For 18 crystals that contain hafnium, we calculated the volume per atom, elastic constant C33 and Young's modulus with PET-OMat-S as implemented in UPET 0.3.1. The mean atomic mass in the table is not a result of the calculations. It follows directly from the chemical formula.

```
crystal               volume per atom (Å³)  mean atomic mass (u)  C33 (GPa)  Young's modulus (GPa)
Rb2HfCdTe4 (P-6m2)                    42.7                121.53         14                     10
Hf3Sn3N8 (R3)                         15.6                 71.69        197                    100
Hf2AlCu (P4/mmm)                      17.7                111.88        153                    120
CaHfCu10 (P6/mmm)                     14.4                 71.17        199                    122
HfTaSi2 (P4/mmm)                      18.0                103.90        335                    127
ZrHfNi6 (P-6m2)                       13.0                 77.73        309                    195
CaHfNi10 (P6/mmm)                     13.1                 67.12        304                    195
HfCdN2 (I4_1/amd)                     12.9                 79.73        186                    214
Zr2HfWO8 (P-4m2)                      11.2                 56.06        302                    242
Hf2Nb2N3 (R3m)                        12.8                 83.54        375                    251
Hf2TaSiC2 (P3m1)                      14.0                 98.34        349                    304
Hf2Ti2NbN5 (I4mm)                     10.8                 61.57        451                    327
Hf3Ti3Al6C10 (P-3m1)                  11.4                 43.69        345                    349
Hf2TiCN2 (P3m1)                       11.3                 74.15        434                    395
HfCrWC3 (P3m1)                        10.5                 75.06        411                    402
HfTaVC3 (P3m1)                        10.9                 74.40        480                    449
HfCrCN (P3m1)                         10.2                 64.13        677                    454
HfTa2C3 (I4/mmm)                      11.6                 96.07        618                    463
```

Crystals with a higher elastic constant C33 tend to have a higher Young's modulus as well. A departure from this pattern appears for HfTaSi2 and HfCdN2. The elastic constant C33 is higher for HfTaSi2 (335 GPa) than for HfCdN2 (186 GPa), yet the Young's modulus is lower for HfTaSi2 (127 GPa) than for HfCdN2 (214 GPa).